For 10 crystals of space group C2/m, the table gives mean nearest-neighbour distance, formation energy and density. Everything in it was computed with MACE-MPA-0 in MACE.

| crystal | mean nearest-neighbour distance (Å) | formation energy (eV/atom) | density (g/cm³) |
|---|---|---|---|
| LiAg3Cl4 | 2.71 | -0.8599 | 4.64 |
| ZrTiZn2O6 | 1.96 | -2.5699 | 4.68 |
| NaBiO2 | 2.20 | -1.4088 | 6.11 |
| NbP2 | 2.45 | -0.7039 | 5.40 |
| Ge3SnTe2Se2 | 2.89 | -0.1890 | 5.99 |
| CoNi5 | 2.48 | 0.0010 | 8.91 |
| Nb2W3 | 2.77 | -0.0528 | 14.56 |
| NaAuO2 | 2.15 | -0.9029 | 7.33 |
| Co3Bi2S2 | 2.32 | -0.2417 | 8.65 |
| Mg9Zn2CdO12 | 2.11 | -2.4386 | 4.49 |

The density ranges from 4.49 g/cm³ for Mg9Zn2CdO12 up to 14.56 g/cm³ for Nb2W3. There is a general tendency for the formation energy to be higher where the density is higher, with some exceptions. NaBiO2 doesn't fit that tendency. Its density is higher than that of LiAg3Cl4 (6.11 g/cm³ against 4.64 g/cm³), yet its formation energy is lower (-1.4088 eV/atom against -0.8599 eV/atom). LiAg3Cl4 and ZrTiZn2O6 have nearly the same density (4.64 g/cm³ and 4.68 g/cm³), but clearly different values of formation energy: -0.8599 eV/atom and -2.5699 eV/atom.